**Crystals of space group P6_3/mmc that contain oxygen, calculated minimum optical phonon frequency and band gap**

We calculated minimum optical phonon frequency and band gap for 10 crystals of space group P6_3/mmc that contain oxygen with PBEsol, using VASP. The table gives the results. The mean atomic mass is not a calculated result but follows from the formula.

| crystal | min. optical phonon at Γ (cm⁻¹) | mean atomic mass (u) | band gap (eV) |
|---|---|---|---|
| SiO2 | −80.6 | 20.0 | 5.471 |
| KLiO2 | −177.1 | 19.5 | 2.568 |
| Ca3BPO3 | 80.6 | 26.3 | 2.419 |
| BaO | 75.4 | 76.7 | 2.153 |
| LiInO2 | −125.6 | 38.4 | 1.862 |
| Cs3AgO | 21.8 | 104.5 | 1.483 |
| AlBiO3 | 55.6 | 56.8 | 1.251 |
| Zn4Ga2O7 | 37.9 | 39.5 | 0.916 |
| CoAgO2 | 42.6 | 49.7 | 0.259 |
| InAuO2 | 35.7 | 85.9 | 0.000 |

Of the crystals listed, SiO2 has the largest band gap (5.471 eV) and InAuO2 the smallest band gap (0.000 eV). In most cases, the band gap decreases as the mean atomic mass increases. BaO departs from this. Its mean atomic mass is higher than that of Zn4Ga2O7 (76.7 u against 39.5 u), yet its band gap is larger (2.153 eV against 0.916 eV).

Negative frequencies in the table denote imaginary modes, so the structure is not stable in this form.